Using VASP with r2SCAN, the minimum direct gaps were calculated for 9 crystals of space group C2/m that contain oxygen. The table shows the results. Before these calculations, the structures had been relaxed with another method, PBE. The mean atomic mass follows from the chemical formula alone and did not need any calculation.

| crystal | mean atomic mass (u) | minimum direct gap (eV) |
|---|---|---|
| La4Y2O9 | 58.5 | 4.439 |
| MgTiO3 | 24.0 | 3.330 |
| In2Si2O7 | 36.2 | 3.314 |
| Hf2In2O7 | 63.5 | 3.112 |
| TiZn2SnO6 | 39.3 | 2.632 |
| Cd2As2O7 | 44.2 | 2.465 |
| Pb6Te5O | 158.1 | 0.934 |
| Pb6Se5O | 137.8 | 0.671 |
| Pb6S5O | 118.3 | 0.648 |

The minimum direct gap ranges from 0.648 eV for Pb6S5O to 4.439 eV for La4Y2O9. In most cases, a crystal with a higher mean atomic mass has a smaller minimum direct gap. Compare La4Y2O9 with In2Si2O7. The mean atomic mass of La4Y2O9 is higher (58.5 u against 36.2 u), while its minimum direct gap is larger (4.439 eV against 3.314 eV). Grouping the crystals helps here: the 3 that contain lead have a mean minimum direct gap of 0.751 eV, the rest a mean of 3.215 eV.